Crystals that contain gallium, with band gap, elastic constant C11, Young's modulus and elastic constant C12

Below are 9 crystals that contain gallium, each with its band gap, elastic constant C11, Young's modulus and elastic constant C12 as calculated with LDA in GPAW 26.7.0. Measured band gaps are usually larger than those calculated with LDA. These results say nothing about whether every crystal here can actually be made. Some exist only on paper.

```
crystal       structure  band gap (eV)  C11 (GPa)  Young's modulus (GPa)  C12 (GPa)
ScGaAg2         Heusler            0.0        124                   64.5      115.8
GaAs        zinc blende            0.5        118                  112.0       55.7
GaInAsP             R3m            0.3        132                   98.2       47.8
GaTlAsP             R3m            0.0        119                   87.9       44.7
GaInP2            P-4m2            0.9        145                  107.4       35.5
Ga4SbAs2P         P-42m            0.2        114                  106.8       53.6
GaAlAs2            P3m1            0.7        137                  105.2       52.0
Ga2Pd      antifluorite            0.0        143                   61.5      112.5
GaTe          rock salt            0.0        118                   66.7       34.2
```

Crystals with a larger band gap mostly have a higher Young's modulus too. Ga4SbAs2P and GaInAsP are one counterexample. The band gap of GaInAsP (0.3 eV) is larger than that of Ga4SbAs2P (0.2 eV), but the Young's modulus of GaInAsP (98.2 GPa) is lower than that of Ga4SbAs2P (106.8 GPa).